Volume per atom and formation energy of crystals that contain copper

Below are the volume per atom and formation energy of 9 crystals that contain copper. They were calculated with Quantum ESPRESSO 7.5, using PBEsol. Mean atomic masses were taken from the formulas and did not come from the calculations.

```
crystal               volume per atom (Å³)  mean atomic mass (u)  formation energy (eV/atom)
CuAuHg2Si2 (F222)                     17.5                 119.6                       0.228
CuAuSb2 (P-3m1)                       20.9                 126.0                      −0.029
TiNi2Cu (R3m)                         11.9                  57.2                       0.031
CuAg2Rh (Cmmm)                        14.6                  95.5                       0.204
ZnCdCu4Pb2Te8 (Amm2)                  29.6                 116.7                      −0.099
CuSn4As3 (P-6m2)                      22.7                  95.4                       0.128
Al4CuPt2Ir (Cmmm)                     13.7                  94.2                      −0.752
CoNiCu2 (P4mm)                        10.8                  61.2                       0.049
Al2CuIr (P4/mmm)                      13.1                  77.4                      −0.572
```

Of all entries, the volume per atom of ZnCdCu4Pb2Te8 was largest (29.6 Å³), and that of CoNiCu2 was smallest (10.8 Å³). As a tendency, the volume per atom was larger for crystals with a higher mean atomic mass. Against this tendency, the volume per atom of CuAuHg2Si2 (17.5 Å³) was smaller than that of CuSn4As3 (22.7 Å³), even though its mean atomic mass was higher (119.6 u against 95.4 u).